For 10 niobium vacancies, the maximum shift of a host atom and density of states near the Fermi level were calculated with PBEsol in VASP. The values are given below.

```json
[
  {"crystal": "Nb2SnC", "crystal structure": "P6_3/mmc", "defect": "Nb vacancy, cell of 31 atoms", "max. shift of a host atom (Å)": 0.11, "DOS within 0.4 eV of the Fermi level (states/eV per atom)": 0.52},
  {"crystal": "HfNb3N4", "crystal structure": "Imm2", "defect": "Nb vacancy (site 1 of 2), cell of 31 atoms", "max. shift of a host atom (Å)": 0.10, "DOS within 0.4 eV of the Fermi level (states/eV per atom)": 0.28},
  {"crystal": "TaNb3N4", "crystal structure": "Pmm2", "defect": "Nb vacancy (site 2 of 3), cell of 31 atoms", "max. shift of a host atom (Å)": 0.09, "DOS within 0.4 eV of the Fermi level (states/eV per atom)": 0.25},
  {"crystal": "NbAlCo2", "crystal structure": "P4/mmm", "defect": "Nb vacancy, cell of 31 atoms", "max. shift of a host atom (Å)": 0.33, "DOS within 0.4 eV of the Fermi level (states/eV per atom)": 0.74},
  {"crystal": "NbN", "crystal structure": "NiAs type", "defect": "Nb vacancy, cell of 35 atoms", "max. shift of a host atom (Å)": 0.10, "DOS within 0.4 eV of the Fermi level (states/eV per atom)": 0.27},
  {"crystal": "TiNbCo4", "crystal structure": "F-43m", "defect": "Nb vacancy, cell of 23 atoms", "max. shift of a host atom (Å)": 0.35, "DOS within 0.4 eV of the Fermi level (states/eV per atom)": 1.44},
  {"crystal": "TaNbC2", "crystal structure": "Pmm2", "defect": "Nb vacancy, cell of 31 atoms", "max. shift of a host atom (Å)": 0.21, "DOS within 0.4 eV of the Fermi level (states/eV per atom)": 0.57},
  {"crystal": "Nb2CO", "crystal structure": "R-3m", "defect": "Nb vacancy, cell of 27 atoms", "max. shift of a host atom (Å)": 0.17, "DOS within 0.4 eV of the Fermi level (states/eV per atom)": 0.32},
  {"crystal": "LiNb2O4", "crystal structure": "Pnnm", "defect": "Nb vacancy, cell of 27 atoms", "max. shift of a host atom (Å)": 1.76, "DOS within 0.4 eV of the Fermi level (states/eV per atom)": 0.34},
  {"crystal": "Ta2NbN3", "crystal structure": "P-6", "defect": "Nb vacancy, cell of 35 atoms", "max. shift of a host atom (Å)": 0.09, "DOS within 0.4 eV of the Fermi level (states/eV per atom)": 0.20}
]
```

Where the density of states near the Fermi level is higher, the maximum shift of a host atom is mostly larger too. The Nb vacancy in NbAlCo2 and the Nb vacancy in LiNb2O4 run against this. The Nb vacancy in NbAlCo2 has the higher density of states near the Fermi level (0.74 states/eV per atom against 0.34 states/eV per atom), but its maximum shift of a host atom, 0.33 Å, is smaller than the 1.76 Å of the Nb vacancy in LiNb2O4.